## Table of outward shift of the neighbours, maximum shift of a host atom, defect formation energy and density of states near the Fermi level for point defects in crystals that contain lead

Below are calculated values of outward shift of the neighbours, maximum shift of a host atom, defect formation energy and density of states near the Fermi level for 16 point defects in crystals that contain lead. The calculations used PBE in the unnamed code.

<table>
<tr><th>crystal</th><th>crystal structure</th><th>defect</th><th>mean outward shift of neighbours (Å)</th><th>max. shift of a host atom (Å)</th><th>defect formation energy (eV)</th><th>DOS within 0.4 eV of the Fermi level (states/eV per atom)</th></tr>
<tr><td>Ba3HfPb2O9</td><td>P4/mmm</td><td>Hf-on-Ba antisite (site 2 of 2), cell of 30 atoms</td><td>-0.344</td><td>0.53</td><td>3.9</td><td>0.11</td></tr>
<tr><td>SiGe2Pb</td><td>Pmn2_1</td><td>Pb-on-Si antisite, cell of 32 atoms</td><td>0.249</td><td>0.28</td><td>0.5</td><td>0.14</td></tr>
<tr><td>SiGe4SnPb2</td><td>Amm2</td><td>Sn-on-Pb antisite, cell of 32 atoms</td><td>-0.061</td><td>0.07</td><td>-0.5</td><td>0.16</td></tr>
<tr><td>CdPbTe2</td><td>R-3m</td><td>Pb-on-Te antisite, cell of 28 atoms</td><td>0.050</td><td>0.21</td><td>1.6</td><td>0.24</td></tr>
<tr><td>Li7Pb2</td><td>Cmmm</td><td>Li-on-Pb antisite (next to 13 Li and 1 Pb), cell of 36 atoms</td><td>0.050</td><td>0.12</td><td>1.6</td><td>0.24</td></tr>
<tr><td>GePb3C2</td><td>P3m1</td><td>Ge vacancy, cell of 23 atoms</td><td>-0.334</td><td>0.72</td><td>-1.4</td><td>0.28</td></tr>
<tr><td>GePb2</td><td>I-4m2</td><td>Ge-on-Pb antisite (next to 2 Ge and 2 Pb), cell of 30 atoms</td><td>-0.224</td><td>0.23</td><td>-0.9</td><td>0.30</td></tr>
<tr><td>Ge3Pb</td><td>P-4m2</td><td>Ge vacancy (next to 2 Ge and 2 Pb), cell of 31 atoms</td><td>-0.395</td><td>0.62</td><td>0.8</td><td>0.32</td></tr>
<tr><td>BaNb2PbO6</td><td>P4/mmm</td><td>O vacancy (site 2 of 2), cell of 29 atoms</td><td>0.026</td><td>0.49</td><td>4.8</td><td>0.32</td></tr>
<tr><td>Na2Au2GePb</td><td>Cm</td><td>Na vacancy (site 2 of 2), cell of 23 atoms</td><td>-0.024</td><td>0.15</td><td>1.2</td><td>0.33</td></tr>
<tr><td>InPt5Pb</td><td>P4/mmm</td><td>In-on-Pt antisite (12-fold site), cell of 28 atoms</td><td>0.015</td><td>0.12</td><td>-0.2</td><td>0.41</td></tr>
<tr><td>GaHg2PtPb2</td><td>R-3m</td><td>Pb vacancy, cell of 23 atoms</td><td>-0.154</td><td>0.45</td><td>0.9</td><td>0.43</td></tr>
<tr><td>ZnPb</td><td>CsCl type</td><td>Zn-on-Pb antisite, cell of 32 atoms</td><td>-0.422</td><td>0.94</td><td>-0.6</td><td>0.44</td></tr>
<tr><td>Pd3Pb2As</td><td>R-3m</td><td>Pd-on-Pb antisite, cell of 24 atoms</td><td>-0.075</td><td>0.30</td><td>0.2</td><td>0.48</td></tr>
<tr><td>Ti2CdPb</td><td>I4/mmm</td><td>Pb vacancy, cell of 31 atoms</td><td>-0.071</td><td>0.21</td><td>1.6</td><td>1.05</td></tr>
<tr><td>Ti6GaPb</td><td>P-6m2</td><td>Pb-on-Ti antisite (site 2 of 2), cell of 24 atoms</td><td>0.060</td><td>0.15</td><td>1.3</td><td>1.18</td></tr>
</table>

Where the outward shift of the neighbours is larger, the maximum shift of a host atom is mostly smaller. The Pb-on-Si antisite in SiGe2Pb has a larger outward shift of the neighbours than the Sn-on-Pb antisite in SiGe4SnPb2, at 0.249 Å against -0.061 Å. Yet its maximum shift of a host atom is larger, at 0.28 Å against 0.07 Å. Defect energies refer to neutral defects. The reference for added or removed atoms is the pure elements.